Films that contain nickel: calculated maximum atomic spin moment and density of states near the Fermi level

We computed the maximum atomic spin moment and density of states near the Fermi level of 13 films that contain nickel with PBE in VASP. The values are listed below. The crystal structures used here had been relaxed beforehand with PBEsol.

\begin{tabular}{lrrrr}
\hline
crystal & crystal structure & film & max. spin moment of an atom (μB) & DOS within 0.2 eV of the Fermi level (states/eV per atom) \\
\hline
NiPt2(0001) & CdI2 type & 19.4 Å & 0.923 & 1.39 \\
Fe4Ni(100) & C2/m & 5.7 Å & 2.829 & 1.06 \\
FeCoNi(010) & Imm2 & 3.5 Å & 2.795 & 1.52 \\
MnNi3(111) & – & 8 Å, Ni at the surface & 3.556 & 1.13 \\
FeNi3(111) & – & 8 Å, Ni at the surface & 2.912 & 0.83 \\
Co2NiCu(100) & I4/mmm & 3.4 Å & 1.816 & 1.13 \\
CoNiCu(100) & C2/m & 12.2 Å & 1.722 & 1.06 \\
FeNi(11-20) & R-3m & 7.4 Å & 2.917 & 1.03 \\
CoNiRu(100) & P2\_1/m & 8.7 Å & 1.435 & 1.58 \\
NiCu(110) & P4/mmm & 7.0 Å & 0.682 & 1.11 \\
NiPd(11-20) & R-3m & 4.0 Å & 0.909 & 1.74 \\
MnGaNi2(100) & I4/mmm & 3.7 Å & 3.831 & 0.58 \\
Ni2Pt(001) & Immm & 15.5 Å & 0.806 & 1.57 \\
\hline
\end{tabular}

Looking down the table, one sees that the maximum atomic spin moment mostly runs opposite to the density of states near the Fermi level: crystals with a higher density of states near the Fermi level usually have a smaller maximum atomic spin moment. FeCoNi(010) is an exception to this trend: its density of states near the Fermi level is higher than that of NiCu(110) (1.52 states/eV per atom against 1.11 states/eV per atom), yet its maximum atomic spin moment is larger (2.795 μB against 0.682 μB).